**Bulk modulus, Young's modulus, volume per atom and elastic constant C13 of crystals that contain oxygen**

For this part of the report, 20 crystals that contain oxygen were calculated with PBEsol in VASP 6.6.1, and their bulk modulus, Young's modulus, volume per atom and elastic constant C13 are given in the table.

| crystal | structure | bulk modulus (GPa) | Young's modulus (GPa) | volume per atom (Å³) | C13 (GPa) |
|---|---|---|---|---|---|
| OsO2 | rutile | 314.4 | 258.1 | 10.64 | 240 |
| VO2 | rutile | 251.7 | 307.2 | 9.64 | 168 |
| AlGaIn2O6 | P-6m2 | 191.7 | 218.1 | 11.26 | 136 |
| ZrTiO4 | I4_1/amd | 200.4 | 151.0 | 12.20 | 136 |
| ZrHfN2O | I4mm | 163.4 | 113.7 | 17.28 | 132 |
| Ag2O | CdI2 type | 125.2 | 80.3 | 13.67 | 126 |
| YGaO3 | R32 | 173.0 | 170.9 | 11.99 | 123 |
| ScGaO3 | R3c | 187.1 | 204.2 | 10.62 | 116 |
| ScAl3O6 | R3 | 218.9 | 304.3 | 9.24 | 116 |
| Zn4Ga2O7 | P6_3/mmc | 164.6 | 133.4 | 11.23 | 109 |
| CaZn2O3 | I-4m2 | 116.6 | 68.2 | 13.40 | 107 |
| Mg3Al2O6 | R3m | 161.5 | 148.4 | 10.51 | 97 |
| SO3 | R-3c | 184.3 | 456.8 | 7.77 | 91 |
| LiTaO3 | R3c | 131.6 | 222.5 | 10.53 | 86 |
| CaAg2GeO4 | I-42m | 94.9 | 25.1 | 15.03 | 84 |
| Al2CuAgO4 | P-6m2 | 176.5 | 187.4 | 10.44 | 83 |
| CaZnO2 | P-6m2 | 112.0 | 96.9 | 13.79 | 69 |
| NaYO2 | R-3m | 88.3 | 139.1 | 13.66 | 33 |
| BaSbPO2 | P4/mmm | 92.5 | 135.3 | 18.15 | 25 |
| GeO2 | P4_12_12 | 19.9 | 51.0 | 14.85 | 10 |

The elastic constant C13 ranged from 10 GPa for GeO2 to 240 GPa for OsO2. When the crystals were compared, those with a higher elastic constant C13 mostly also had a higher bulk modulus. Ag2O and SO3 went against this. With 126 GPa, Ag2O had a higher elastic constant C13 than SO3, which had 91 GPa. Even so, the bulk modulus of Ag2O, 125.2 GPa, was lower than that of SO3, 184.3 GPa.